**Calculated band gaps of crystals of four elements**

This page gives calculated band gaps for 14 crystals of four elements. The calculations were done in SIESTA 5.4.2 at the WC level. All geometries were relaxed with PBE beforehand. The mean atomic mass is not a calculated result. It follows directly from the formula.

\begin{tabular}{lrr}
\hline
crystal & mean atomic mass (u) & band gap (eV) \\
\hline
Li2Nb2CdO7 (I4/mmm) & 35 & 1.548 \\
AlGaCu2O4 (P-3m1) & 36 & 1.199 \\
Sr2ZrVO6 (P4/mmm) & 41 & 0.000 \\
TiVSi3Ge (C2) & 43 & 0.000 \\
Si5Ge3SnC3 (P3m1) & 43 & 0.000 \\
ZrSi3Ge2C2 (P3m1) & 43 & 0.000 \\
ZrHfGe2O8 (C2/m) & 45 & 1.137 \\
Al2GaSbN2 (P2\_1) & 46 & 0.676 \\
KLaNb2O6 (P4/mmm) & 46 & 0.000 \\
Al6BAs6P (Imm2) & 47 & 1.008 \\
Na2Nb2Se3O3 (R3) & 52 & 0.604 \\
Ba2TiSnO6 (P4/mmm) & 54 & 1.419 \\
Ba4Sn5PbO15 (P4/mmm) & 64 & 0.262 \\
BaPbSeS (R3m) & 114 & 1.662 \\
\hline
\end{tabular}

If we split the table, the 3 crystals that contain silicon average 0.000 eV in band gap, and the remaining ones 0.865 eV. Sorting by mean atomic mass does not bring the band gap into any recognisable order.